Debye temperatures of crystals that contain lead

For 16 crystals that contain lead I calculated the Debye temperatures with PBEsol, using the unnamed code. The results are in the table. The mean atomic mass was not a result of the calculations but followed from the formula.

```
crystal              elastic Debye temperature (K)  mean atomic mass (u)
SiGePb (C2/m)                                  233                 102.6
FeRu2Pb (Heusler)                              328                 116.3
HfTiPb2O6 (P4/mmm)                             445                  73.7
La2ZrPbO6 (R-3)                                334                  67.2
BaHf2PbO6 (P4/mmm)                             438                  79.8
NaLi3PbO4 (P-1)                                400                  35.0
Sn3PbS4 (Pm-3m)                                267                  86.4
PbO (rock salt)                                245                 111.6
FePbO2 (P4/mmm)                                342                  73.8
CsRb3Pb4Br12 (Pm)                              120                 108.8
SrTi2PbO6 (P4/mmm)                             578                  48.7
CoSnPb (Ima2)                                  256                 128.3
Sn3PbSe2S2 (P4/mmm)                            248                  98.2
Ba2TiPbO6 (P4/mmm)                             467                  62.6
GePb2C (P-4m2)                                 144                 124.8
Sr3Cu2PbO6 (P-1)                               380                  57.8
```

There was a general tendency for a higher Debye temperature to go with a lower mean atomic mass. CoSnPb and CsRb3Pb4Br12 did not fit this. The Debye temperature of CoSnPb was higher (256 K against 120 K), but its mean atomic mass was higher, 128.3 u against 108.8 u.

SrTi2PbO6 had the highest Debye temperature in the table (578 K), and CsRb3Pb4Br12 had the lowest Debye temperature (120 K). With almost equal Debye temperature, 328 K for FeRu2Pb and 334 K for La2ZrPbO6, the two still differed clearly in mean atomic mass, 116.3 u against 67.2 u. I split the table into the 3 crystals that contain titanium and the remainder. The mean Debye temperature was 497 K for the first group and 287 K for the second.